Computed transverse speed of sound, shear modulus, longitudinal speed of sound and density, crystals of space group Cmmm that contain oxygen

Calculations with MACE-MPA-0 in MACE 0.3.16 gave the transverse speed of sound, shear modulus, longitudinal speed of sound and density of the 9 crystals of space group Cmmm that contain oxygen in this table.

```
crystal	transverse speed of sound (km/s)	shear modulus (GPa)	longitudinal speed of sound (km/s)	density (g/cm³)
TaCrO4	3.7	100	6.822	7.3
TaTeO	2.0	38	4.207	9.6
NbFeO4	4.1	86	7.816	5.1
TaNb3O8	3.4	75	7.141	6.7
ZrGeO4	4.2	96	7.707	5.5
SrLiNb2O6	4.1	81	7.322	4.9
Ir3O8	3.2	95	6.303	9.3
InPO4	4.3	102	7.643	5.6
GeTeO4	3.2	60	6.392	6.0
```

The transverse speed of sound ranges from 2.0 km/s for TaTeO to 4.3 km/s for InPO4. Where the transverse speed of sound is higher, the longitudinal speed of sound tends to be higher as well. InPO4 and NbFeO4 go against it. Although the transverse speed of sound of InPO4 (4.3 km/s) is higher than that of NbFeO4 (4.1 km/s), its longitudinal speed of sound (7.643 km/s) is lower than the 7.816 km/s of NbFeO4.